The table below lists the minimum optical phonon frequency, refractive index and volume per atom of 10 crystals that contain calcium, calculated with PBEsol in VASP.

| crystal | min. optical phonon at Γ (cm⁻¹) | long-wavelength refractive index | volume per atom (Å³) |
|---|---|---|---|
| CaCN2 (I-42d) | 41.5 | 1.68 | 19.0 |
| CaMgFeH6 (F-43m) | 182.4 | 2.33 | 8.1 |
| CaZnO2 (C2/m) | −93.4 | 2.12 | 11.7 |
| Ca3AsF3 (Pm-3m) | −172.0 | 1.92 | 21.6 |
| CaHf2SnO6 (P4/mmm) | −166.4 | 2.41 | 13.6 |
| Ca2As2O7 (C2/m) | −74.4 | 1.77 | 14.5 |
| CaHfO3 (cubic perovskite) | −160.3 | 2.12 | 13.4 |
| Ca2PI (P3m1) | 61.0 | 2.32 | 31.8 |
| CaZnO2 (Cmmm) | 63.5 | 1.95 | 15.0 |
| CaPbF4 (R-3m) | 87.3 | 1.70 | 15.2 |

- The minimum optical phonon frequency does not follow the refractive index in any obvious pattern here.
- Taking the 5 crystals that contain oxygen on their own, their minimum optical phonon frequency averages −86.2 cm⁻¹, against 40.0 cm⁻¹ for the rest.
- The lowest minimum optical phonon frequency belongs to Ca3AsF3, at −172.0 cm⁻¹. The highest belongs to CaMgFeH6, at 182.4 cm⁻¹.

The table lists imaginary phonon frequencies as negative numbers. Any such entry shows that the crystal is not stable in the structure used.